Sheets that contain tellurium and their calculated work function and layer spacing

For 9 sheets that contain tellurium, I computed the work function and layer spacing with the unnamed code at the rVV10 level, and the results are collected in the following table.

```
crystal         form  work function (eV)  layer spacing (Å)
ReWTeS3     2 layers               4.059               6.31
VCr2Te4Se2  2 layers               5.185               6.40
ZrHfTe2Se2  2 layers               5.105               6.58
HfSnTe2Se2  2 layers               5.583               6.64
Ti2Te2C     3 layers               4.673               6.65
Zr2Te3Se    3 layers               5.098               6.71
Zr3TiTe8    3 layers               5.053               6.96
Ge2Te3      2 layers               5.182               7.07
SiSnTe      2 layers               5.070              10.88
```

I find no clear connection between the layer spacing and the work function of these crystals. The work function ranges from 4.059 eV for ReWTeS3 to 5.583 eV for HfSnTe2Se2. Although the layer spacing is almost equal for ReWTeS3 (6.31 Å) and VCr2Te4Se2 (6.40 Å), the work function is 4.059 eV for ReWTeS3 and 5.185 eV for VCr2Te4Se2. Of the crystals in the table, 4 contain selenium. Their mean work function is 5.243 eV, compared with 4.807 eV for the remaining ones.